### Computed surface energy and ionisation energy for films that contain magnesium

The surface energy and ionisation energy shown here for 7 films that contain magnesium were not measured but calculated, with PBE+D3(BJ) as implemented in SIESTA.

\begin{tabular}{lrrrr}
\hline
crystal & crystal structure & film & surface energy (J/m²) & ionisation energy (eV) \\
\hline
K2MgH2F2(001) & I4/mmm & 6.6 Å & 0.3 & 3.993 \\
MgTe(10-10) & wurtzite & 11.9 Å & 0.5 & 5.771 \\
MgSiSb2(010) & Pna2\_1 & 4.5 Å & 0.6 & 4.883 \\
MgCdSeS(11-20) & P3m1 & 16.7 Å & 0.6 & 6.179 \\
MgSnN2(11-20) & R3m & 3.4 Å & 1.4 & 5.350 \\
MgZnO2(10-10) & R-3m & 3.5 Å & 2.1 & 5.105 \\
MgSiO3(10-11) & R-3 & 8.0 Å & 2.2 & 5.266 \\
\hline
\end{tabular}

The ionisation energy was highest for MgCdSeS(11-20), at 6.179 eV, and lowest for K2MgH2F2(001), at 3.993 eV. No clear relation between the ionisation energy and the surface energy was evident in this table. With values of ionisation energy of 5.350 eV and 5.266 eV, MgSnN2(11-20) and MgSiO3(10-11) were almost alike in this respect, yet their surface energy was clearly different: 1.4 J/m² for MgSnN2(11-20) and 2.2 J/m² for MgSiO3(10-11).